### Computed lattice parameter b, net spin moment per atom and volume per atom of crystals of space group P2/m that contain sulfur

We consider 10 crystals of space group P2/m that contain sulfur. Their lattice parameter b, net spin moment per atom and volume per atom were computed in GPAW at the PBE+D3(BJ) level and are listed below.

| crystal | b (Å) | net moment per atom (μB) | volume per atom (Å³) |
|---|---|---|---|
| Pt3ReSe2S6 | 3.57 | 0.14 | 18.1 |
| Zr3VS8 | 3.54 | 0.08 | 20.3 |
| Hf3VS8 | 3.52 | 0.08 | 20.4 |
| VBiS4 | 3.51 | 0.02 | 20.2 |
| VPtSe2S2 | 3.46 | 0.20 | 18.8 |
| VSnS4 | 3.45 | 0.12 | 19.5 |
| HfVS4 | 3.42 | 0.17 | 18.9 |
| VPtS4 | 3.41 | 0.18 | 17.4 |
| Ti3VS8 | 3.31 | 0.07 | 17.4 |
| TiVS4 | 3.25 | 0.08 | 16.9 |

A trend is visible. Crystals with a larger lattice parameter b mostly show a larger volume per atom. Not every pair follows this. Pt3ReSe2S6 has a lattice parameter b of 3.57 Å, and VBiS4 one of 3.51 Å. The volume per atom of Pt3ReSe2S6 is smaller, however, at 18.1 Å³ compared with 20.2 Å³.

Among these crystals, the volume per atom of Hf3VS8 is largest, namely 20.4 Å³. That of TiVS4 is smallest, namely 16.9 Å³. A single element changes in the series Ti3VS8 17.4 Å³, Zr3VS8 20.3 Å³, Hf3VS8 20.4 Å³, each time to the one below it. The volume per atom goes up each time.